Calculated density, Fermi velocity, volume per atom and minimum optical phonon frequency for crystals of space group Cmmm

Each of the 20 crystals of space group Cmmm in the table was calculated with r2SCAN in VASP, and the columns give the density, Fermi velocity, volume per atom and minimum optical phonon frequency that came out.

```
crystal	density (g/cm³)	mean Fermi velocity (×10⁵ m/s)	volume per atom (Å³)	min. optical phonon at Γ (cm⁻¹)
NbSi	6.4	7.919	15.7	-73.7
AgW	14.6	6.052	16.6	-56.1
TaAl3	6.7	5.860	16.2	46.9
NbAl3	4.4	5.570	16.2	47.9
AlW	11.5	7.409	15.2	63.0
HfW	16.5	5.154	18.2	89.1
HfSi	9.8	5.420	17.5	93.9
TiAl3	3.4	4.953	15.9	96.1
WMo3	12.4	7.621	15.8	105.0
ZrSi	5.4	4.740	18.3	115.5
Ti2AlGa	5.1	3.684	15.7	132.0
WMo	14.7	8.069	15.8	143.8
TiW	12.0	4.132	16.0	148.1
NbRe	14.4	7.381	16.1	152.6
TiMo	7.5	4.601	15.9	168.7
NbW	13.7	7.205	16.8	168.9
TaMo	13.7	6.781	16.7	176.4
NbMo	9.4	7.802	16.7	198.1
VAl	4.6	3.980	14.0	236.1
VMo	8.4	5.199	14.5	240.8
```

Among these crystals, NbSi has the lowest minimum optical phonon frequency, -73.7 cm⁻¹, while VMo has the highest minimum optical phonon frequency, 240.8 cm⁻¹. The Fermi velocity does not follow the minimum optical phonon frequency in any clear way across these crystals. A word on the phonon table for those new to it: negative frequencies are how imaginary ones are written, and any structure that has them is not stable in this form.